Table of degree of spin polarisation near the Fermi level and maximum atomic spin moment for crystals that contain nickel

Below are 6 crystals that contain nickel. Their degree of spin polarisation near the Fermi level and maximum atomic spin moment were computed at the PBEsol level with VASP. The crystal structures were relaxed beforehand with PBE. The calculations do not produce the mean atomic mass. That value is fixed by the composition of each crystal.

| crystal | degree of spin polarisation (%) | max. spin moment of an atom (μB) | mean atomic mass (u) |
|---|---|---|---|
| NiPd (R-3m) | 83 | 0.81 | 82.56 |
| Fe3CoNi2P3 (Amm2) | 78 | 1.69 | 48.53 |
| Co3Ni2Pd5 (Cmmm) | 79 | 1.96 | 82.63 |
| Fe2NiSn (Ama2) | 28 | 2.49 | 72.27 |
| Mn3CoNi2P3 (Amm2) | 61 | 2.61 | 48.23 |
| Mn2NiSn (Ama2) | 10 | 2.77 | 71.82 |

There is a general trend between the maximum atomic spin moment and the degree of spin polarisation near the Fermi level. It is not strict, but a larger maximum atomic spin moment mostly means a lower degree of spin polarisation near the Fermi level. An example against the trend is Co3Ni2Pd5 compared with Fe3CoNi2P3. With 1.96 μB against 1.69 μB, Co3Ni2Pd5 has the larger maximum atomic spin moment. Its degree of spin polarisation near the Fermi level, however, is higher: 79 % against 78 %.